Table of volumes per atom, calculated with optB86b-vdW in VASP 6.6.1, covering 9 crystals that contain aluminium. Mean atomic masses were taken from the formulae and are not outputs of the runs.

| crystal | volume per atom (Å³) | mean atomic mass (u) |
|---|---|---|
| BaAl4 (I4/mmm) | 23.49 | 49 |
| AlIn2N3 (I-4m2) | 13.84 | 50 |
| Al3Cu2Sn (Fmm2) | 16.21 | 54 |
| Al5Mo (P6_322) | 15.34 | 38 |
| AlPt7 (Fm-3m) | 15.16 | 174 |
| AlInSbAs (P3m1) | 29.30 | 85 |
| Al5Cu (C2/m) | 15.49 | 33 |
| ZnAl7 (P4/mmm) | 16.28 | 32 |
| AlNi4Ge3 (Im-3m) | 12.53 | 60 |

Between the mean atomic mass and the volume per atom there is no clear connection in this set.